The table summarizes PBEsol results from GPAW for the change in volume per atom and maximum gap near the Fermi level of 9 point defects in crystals that contain calcium.

<table>
<tr><th>crystal</th><th>crystal structure</th><th>defect</th><th>change in volume (%)</th><th>max. gap near the Fermi level (eV)</th></tr>
<tr><td>CaH2</td><td>Pnma</td><td>Ba-doped, cell of 24 atoms</td><td>6.8</td><td>2.61</td></tr>
<tr><td>CaF2</td><td>fluorite</td><td>Ce-doped, cell of 24 atoms</td><td>3.6</td><td>6.81</td></tr>
<tr><td>Ca4Te3Se</td><td>Pm-3m</td><td>25% Bi</td><td>2.5</td><td>0.45</td></tr>
<tr><td>CaMoO4</td><td>I4_1/a</td><td>12.5% N</td><td>1.2</td><td>2.10</td></tr>
<tr><td>SrCaF4</td><td>R-3m</td><td>In-doped, −1.5% biaxial strain in the (0001) plane, cell of 24 atoms</td><td>0.9</td><td>3.87</td></tr>
<tr><td>CaB2S4</td><td>Cccm</td><td>Na-doped, cell of 42 atoms</td><td>0.0</td><td>2.14</td></tr>
<tr><td>CaPbS2</td><td>R-3m</td><td>Sc-doped, cell of 28 atoms</td><td>−1.3</td><td>1.51</td></tr>
<tr><td>SrCaAsI</td><td>Pmm2</td><td>25% Ag, +1% biaxial strain in the (001) plane</td><td>−1.3</td><td>0.77</td></tr>
<tr><td>CaPbF4</td><td>P2_1/m</td><td>12.5% O</td><td>−2.4</td><td>2.91</td></tr>
</table>

At one end of the range sits Ba-doped CaH2, with a change in volume per atom of 6.8 %. At the other end is CaPbF4 with 12.5% O, with −2.4 %. Knowing the change in volume per atom of a crystal here tells us little about its maximum gap near the Fermi level.